### Computed density of states near the Fermi level, surface energy and work function for a set of films with (001) faces

We report the density of states near the Fermi level, surface energy and work function of 12 films with (001) faces. Every value results from a calculation with PBEsol in VASP.

| crystal | crystal structure | film | DOS within 0.2 eV of the Fermi level (states/eV per atom) | surface energy (J/m²) | work function (eV) |
|---|---|---|---|---|---|
| Hf2NbN3(001) | Immm | 9.5 Å | 0.51 | 2.980 | 3.569 |
| W3Si4Ge2(001) | C2/m | 9.0 Å | 0.53 | 2.906 | 4.196 |
| Ni(001) | fcc | 12.1 Å | 1.69 | 2.624 | 5.062 |
| WP(001) | Pnma | 12.5 Å | 0.51 | 2.456 | 4.879 |
| Cu4Pt(001) | Immm | 19.5 Å | 0.38 | 1.997 | 4.520 |
| RuO2(001) | rutile | 20.1 Å | 0.51 | 1.977 | 4.407 |
| Zr(001) | fcc | 11.2 Å | 1.80 | 1.579 | 3.946 |
| MgAl2Cu(001) | Cmcm | 10.7 Å | 0.42 | 1.558 | 4.245 |
| Al3Fe2(001) | I4/mmm | 14.2 Å | 0.82 | 1.274 | 3.277 |
| PtGe2(001) | Pnnm | 7.3 Å | 0.53 | 1.213 | 4.669 |
| TaP4(001) | C2/c | 8.3 Å | 0.44 | 1.185 | 4.958 |
| Cu3Sn(001) | Pmmn | 9.6 Å | 0.39 | 0.984 | 4.373 |

No systematic connection between surface energy and density of states near the Fermi level appears in these data. Zr(001) and MgAl2Cu(001) have nearly the same surface energy (1.579 J/m² and 1.558 J/m²) but clearly different density of states near the Fermi level (1.80 states/eV per atom and 0.42 states/eV per atom). The table spans density of states near the Fermi level values between 0.38 states/eV per atom, for Cu4Pt(001), and 1.80 states/eV per atom, for Zr(001).